What you see in the table are the formation energy and effective electron mass of 10 crystals that contain selenium, calculated with AM05 using SIESTA.

```
crystal             formation energy (eV/atom)  electron mass (mₑ)
MgZnSe2 (P3m1)                           -0.88                0.13
ZnBe3SeO3 (Pm)                           -1.74                0.35
MgPbTeSe (R3m)                           -0.74                0.22
CdSnPb2Se4 (R3m)                         -0.53                0.12
Mg2Zn3Se5 (R3m)                          -0.82                0.12
InSbSe2 (P3m1)                           -0.11                1.38
MgCd3Te2Se2 (P3m1)                       -0.58                0.10
Mg3ZnSe4 (P4/mmm)                        -1.04                0.23
MgPbSeS (R3m)                            -0.93                0.28
ZnCdPbSe3 (P3m1)                         -0.44                0.58
```

Sorting by formation energy tells you little about the effective electron mass. The two don't follow each other in any obvious way in this set.